**Survey of mean nearest-neighbour distance, shear modulus and transverse speed of sound across crystals of three elements**

Listed below are 12 crystals of three elements together with their mean nearest-neighbour distance, shear modulus and transverse speed of sound, each obtained from a MACE-MPA-0 calculation in MACE 0.3.16.

| crystal | mean nearest-neighbour distance (Å) | shear modulus (GPa) | transverse speed of sound (km/s) |
|---|---|---|---|
| Ti5CN4 (C2/m) | 2.1085 | 188 | 5.957 |
| NbAlO4 (C2/m) | 1.8876 | 72 | 4.163 |
| Al8CoNi3 (C2/m) | 2.4414 | 49 | 3.439 |
| Ga2CoNi (P4mm) | 2.5050 | 54 | 2.479 |
| TaNbN (P4/nmm) | 2.1884 | 74 | 2.472 |
| La3AlN (Pm-3m) | 2.7391 | 35 | 2.430 |
| Hf3Sn3O2 (P-62m) | 2.4458 | 48 | 2.234 |
| TaCrCo (P3m1) | 2.5633 | 59 | 2.226 |
| RbOs2S6 (Fd-3m) | 2.4530 | 25 | 2.210 |
| GaIn2Sb3 (Pm) | 2.7637 | 20 | 1.907 |
| SiSnSe4 (P2_1/c) | 2.5065 | 16 | 1.746 |
| InAgO (P4/mmm) | 2.3080 | 7 | 0.935 |

At 188 GPa, the shear modulus of Ti5CN4 exceeds that of every other entry, and at 7 GPa, the shear modulus of InAgO is below all the rest. Taken as a whole, the table suggests that a higher transverse speed of sound usually accompanies a higher shear modulus. TaNbN and Al8CoNi3 illustrate an exception: the shear modulus of TaNbN (74 GPa) is higher than that of Al8CoNi3 (49 GPa), but the transverse speed of sound of TaNbN (2.472 km/s) is lower than that of Al8CoNi3 (3.439 km/s). TaCrCo and La3AlN also run against the tendency, in that the higher shear modulus belongs to TaCrCo (59 GPa, against 35 GPa for La3AlN), while the transverse speed of sound of TaCrCo, 2.226 km/s, is lower than the 2.430 km/s found for La3AlN. Splitting the table, the 3 entries that contain nitrogen average 99 GPa in shear modulus, compared with 39 GPa for the others.